### Table of density of states near the Fermi level and maximum shift of a host atom for niobium interstitials

PBEsol calculations in Quantum ESPRESSO supply the density of states near the Fermi level and maximum shift of a host atom for the 6 niobium interstitials of this table.

```
crystal,crystal structure,defect,DOS within 0.4 eV of the Fermi level (states/eV per atom),max. shift of a host atom (Å)
Ba2TiNbO6,P4/mmm,"Nb interstitial, cell of 31 atoms",0.304,0.483
NbP,WC type,"Nb interstitial, cell of 37 atoms",0.358,1.650
ZrNbO4,P-4m2,"Nb interstitial, −2.4% biaxial strain in the (001) plane, cell of 25 atoms",0.493,0.306
Nb5Se4,I4/m,"Nb interstitial, cell of 28 atoms",0.566,0.262
Nb5Te4,I4/m,"Nb interstitial, cell of 28 atoms",0.663,0.328
Nb,bcc,"Nb interstitial, cell of 33 atoms",1.075,1.152
```

In this table, the maximum shift of a host atom and the density of states near the Fermi level show no clear relation. The Nb interstitial in Nb has the highest density of states near the Fermi level in the table (1.075 states/eV per atom). The lowest belongs to the Nb interstitial in Ba2TiNbO6 (0.304 states/eV per atom).